I've put the maximum zone-centre phonon frequency without LO shift, volume per atom and minimum optical phonon frequency of 16 crystals of space group I-42d into the table below. The figures come from MACE-MPA-0 calculations run in MACE. The mean atomic mass follows from the formula alone and needs no calculation of this kind.

| crystal | mean atomic mass (u) | max. phonon at Γ, no LO shift (cm⁻¹) | volume per atom (Å³) | min. optical phonon at Γ (cm⁻¹) |
|---|---|---|---|---|
| Al2CO | 20.49 | 815 | 11.477 | 245.93 |
| Al2CS | 24.51 | 644 | 15.078 | 148.28 |
| MgSnN2 | 42.76 | 599 | 14.411 | 143.77 |
| AgBO2 | 37.67 | 938 | 9.534 | 108.11 |
| MgGeP2 | 39.72 | 340 | 22.316 | 105.00 |
| BePbN2 | 61.06 | 595 | 12.004 | 100.20 |
| Al2TeC | 48.39 | 546 | 18.756 | 86.46 |
| CuSnP2 | 61.05 | 277 | 21.846 | 84.71 |
| LiInSe2 | 69.93 | 333 | 26.933 | 60.37 |
| SiSe2 | 62.01 | 378 | 27.531 | 58.98 |
| KInSe2 | 77.97 | 206 | 34.292 | 45.72 |
| HfSe2 | 112.14 | 221 | 33.883 | 44.68 |
| GeSe2 | 76.86 | 251 | 28.803 | 42.14 |
| ZrSe2 | 83.06 | 221 | 36.751 | 36.63 |
| InAgSe2 | 95.16 | 189 | 29.148 | 27.53 |
| GaAuS2 | 82.70 | 304 | 21.799 | -28.40 |

If you compare two crystals, the one with the higher minimum optical phonon frequency usually has the lower mean atomic mass. The trend breaks down for HfSe2 and GaAuS2. Although HfSe2 has the higher minimum optical phonon frequency of the two (44.68 cm⁻¹ and -28.40 cm⁻¹), its mean atomic mass is higher than that of GaAuS2 (112.14 u and 82.70 u). Al2CO has the highest minimum optical phonon frequency in the table, at 245.93 cm⁻¹, and GaAuS2 the lowest, at -28.40 cm⁻¹.

Imaginary phonon frequencies are given as negative numbers in the table. A negative value therefore means the structure isn't stable in this form.